In this example, UPET and PET-OMAD-S were used to calculate the density and mean nearest-neighbour distance for 12 crystals of space group I4/m, and the results are collected in the table below. The column with the mean atomic mass is worked out from the formula and is not an output of the calculations.

```
crystal,density (g/cm³),mean atomic mass (u),mean nearest-neighbour distance (Å)
Cs5Br4Cl,3.7,101.96,3.52
La6GaIn8Ge,7.2,118.40,2.99
Tl2Te5,7.3,149.54,2.93
Al4Pt,6.7,60.60,2.69
Ta5As4,12.3,133.83,2.64
Mg5TeS4,3.3,37.74,2.54
Ba2ZrPbO6,7.4,66.91,2.23
Sn4O5,6.4,61.65,2.23
YSc4N5,4.8,33.88,2.21
PbZrO3,6.7,69.28,2.02
Ti4O5,5.1,30.16,2.02
Li4WO4,5.1,30.62,1.89
```

Among these crystals, Cs5Br4Cl has the largest mean nearest-neighbour distance (3.52 Å). The smallest value, 1.89 Å, is found for Li4WO4. As a general pattern, the mean nearest-neighbour distance tends to be larger where the mean atomic mass is higher. Some crystals may not follow it.

Exceptions do occur, such as PbZrO3 compared with Mg5TeS4. With 69.28 u against 37.74 u, PbZrO3 has the higher mean atomic mass, but its mean nearest-neighbour distance (2.02 Å) is smaller than that of Mg5TeS4 (2.54 Å). For a further exception, take Tl2Te5 and Cs5Br4Cl. You would expect Tl2Te5, with the higher mean atomic mass of 149.54 u against 101.96 u, to follow the trend. Its mean nearest-neighbour distance, however, is smaller: 2.93 Å for Tl2Te5 compared with 3.52 Å for Cs5Br4Cl.